This table reports calculated gap between filled and empty levels and maximum atomic spin moment for 10 bismuth-doped crystals that contain tellurium. The calculations used HSE06 in VASP. The crystal structures had been relaxed beforehand with PBE.

```
crystal	crystal structure	defect	gap between filled and empty levels (eV)	max. spin moment of an atom (μB)
ZnCdTe2	P3m1	Bi-doped, cell of 36 atoms	0.00	0.04
PtTe2	–	Bi-doped, sheet, cell of 36 atoms	0.33	0.09
Sb2Te2Se	–	Bi-doped, sheet, cell of 35 atoms	0.09	0.14
GeSb2Te2Se2	–	Bi-doped, sheet, cell of 28 atoms	0.05	0.20
Cd3Te2Se	Imm2	Bi-doped, cell of 30 atoms	0.25	0.25
Al2TeSe	–	Bi-doped, sheet, cell of 48 atoms	0.91	0.28
Cd5HgTe4Se2	P3m1	Bi-doped, cell of 36 atoms	0.31	0.28
Hf3TeS5	–	Bi-doped, sheet, cell of 36 atoms	0.45	0.31
MgTe	wurtzite	Bi-doped, −0.5% biaxial strain in the (0001) plane, cell of 36 atoms	0.64	0.33
CsCaYTe3	Cmcm	Bi-doped, cell of 36 atoms	0.87	0.51
```

With 0.91 eV, Bi-doped Al2TeSe shows the largest gap between filled and empty levels of the crystals listed, whereas Bi-doped ZnCdTe2 shows the smallest gap between filled and empty levels, 0.00 eV. For the majority of entries, a larger maximum atomic spin moment is accompanied by a larger gap between filled and empty levels. Bi-doped GeSb2Te2Se2 and Bi-doped PtTe2 run counter to this trend. The maximum atomic spin moment is 0.20 μB for Bi-doped GeSb2Te2Se2 and 0.09 μB for Bi-doped PtTe2, whereas the gap between filled and empty levels is 0.05 eV and 0.33 eV, so that the gap between filled and empty levels of Bi-doped GeSb2Te2Se2 is smaller despite its larger maximum atomic spin moment. A similar departure occurs for Bi-doped MgTe and Bi-doped Al2TeSe. Although Bi-doped MgTe has the larger maximum atomic spin moment (0.33 μB, compared with 0.28 μB for Bi-doped Al2TeSe), the gap between filled and empty levels of Bi-doped MgTe is smaller, at 0.64 eV against 0.91 eV.